## Results for crystals that contain magnesium: elastic constant C12 and longitudinal speed of sound

For 10 crystals that contain magnesium, the table shows elastic constant C12 and longitudinal speed of sound. These are results of SevenNet-l3i5 calculations run in SevenNet.

<table>
<tr><th>crystal</th><th>structure</th><th>C12 (GPa)</th><th>longitudinal speed of sound (km/s)</th></tr>
<tr><td>Mg2GeSnO6</td><td>R3</td><td>118.23</td><td>7.5</td></tr>
<tr><td>Mg3Cu2O5</td><td>I4/mmm</td><td>90.49</td><td>7.2</td></tr>
<tr><td>Mg2MnZnO4</td><td>P4mm</td><td>72.07</td><td>6.8</td></tr>
<tr><td>Mg2HfGeO6</td><td>R3</td><td>125.18</td><td>6.4</td></tr>
<tr><td>Mg4ScNbO8</td><td>I-4</td><td>71.89</td><td>6.3</td></tr>
<tr><td>Mg6TeS5</td><td>P3m1</td><td>42.64</td><td>5.6</td></tr>
<tr><td>Mg11Co2</td><td>I-43m</td><td>30.63</td><td>5.2</td></tr>
<tr><td>Mg2ZnCdSe4</td><td>P4/mmm</td><td>47.51</td><td>4.5</td></tr>
<tr><td>SrMgGe</td><td>half-Heusler</td><td>22.82</td><td>4.1</td></tr>
<tr><td>MgBePb2As4</td><td>I-4</td><td>42.05</td><td>3.4</td></tr>
</table>

The lowest longitudinal speed of sound is that of MgBePb2As4, 3.4 km/s. The highest is that of Mg2GeSnO6, 7.5 km/s. On the whole, the elastic constant C12 is higher where the longitudinal speed of sound is higher. Mg3Cu2O5 goes against this. Its longitudinal speed of sound is higher than that of Mg2HfGeO6 (7.2 km/s against 6.4 km/s), yet its elastic constant C12 is lower (90.49 GPa against 125.18 GPa). Among the crystals, the 5 that contain oxygen average 6.8 km/s in longitudinal speed of sound. The others average 4.6 km/s.

Some of these crystals exist only on paper. Calculations of this sort do not show whether they can all be made.